**Point defects in crystals that contain zinc and their distance to the site's neighbours and maximum gap near the Fermi level**

We ran PBEsol calculations in Quantum ESPRESSO 7.5 for 10 point defects in crystals that contain zinc. The table shows the resulting distance to the site's neighbours and maximum gap near the Fermi level.

```
crystal      crystal structure                                                             defect  mean distance to neighbours (Å)  max. gap near the Fermi level (eV)
K4ZnAsP                    R3m                                         Rb-doped, cell of 28 atoms                            3.688                               0.868
Na2MgZnAs2               P-4m2  Al-doped, −2% biaxial strain in the (001) plane, cell of 24 atoms                            2.774                               0.522
LiZnP             half-Heusler                                                             25% Ga                            2.519                               0.894
Mg3ZnCd2Se6                 Cm                                                            16.7% P                            2.509                               1.088
BaZnAsF                 P4/nmm                                                            12.5% O                            2.480                               0.358
MgZnIn4O8                F-43m                                                            3.12% F                            2.326                               1.433
MgZnO2                    R-3m                                          F-doped, cell of 28 atoms                            2.257                               2.227
Mg5ZnO6                   C2/m                                          F-doped, cell of 24 atoms                            2.235                               2.803
Cs2MgZnF6                Fm-3m                                         Li-doped, cell of 40 atoms                            2.232                               5.698
ZnWO4                    F-43m                                                            12.5% V                            1.704                               3.963
```

The maximum gap near the Fermi level is largest for Li-doped Cs2MgZnF6 (5.698 eV) and smallest for BaZnAsF with 12.5% O (0.358 eV). Compare the distance to the site's neighbours and maximum gap near the Fermi level columns. Mostly, where the distance to the site's neighbours is larger, the maximum gap near the Fermi level is smaller.

The trend is not strict. For Rb-doped K4ZnAsP the distance to the site's neighbours is 3.688 Å, for BaZnAsF with 12.5% O it is 2.480 Å. So Rb-doped K4ZnAsP has the larger distance to the site's neighbours. But the maximum gap near the Fermi level of Rb-doped K4ZnAsP (0.868 eV) is larger than that of BaZnAsF with 12.5% O (0.358 eV). For F-doped MgZnO2 and Li-doped Cs2MgZnF6, the distance to the site's neighbours is close: 2.257 Å versus 2.232 Å. The maximum gap near the Fermi level is not close: 2.227 eV versus 5.698 eV.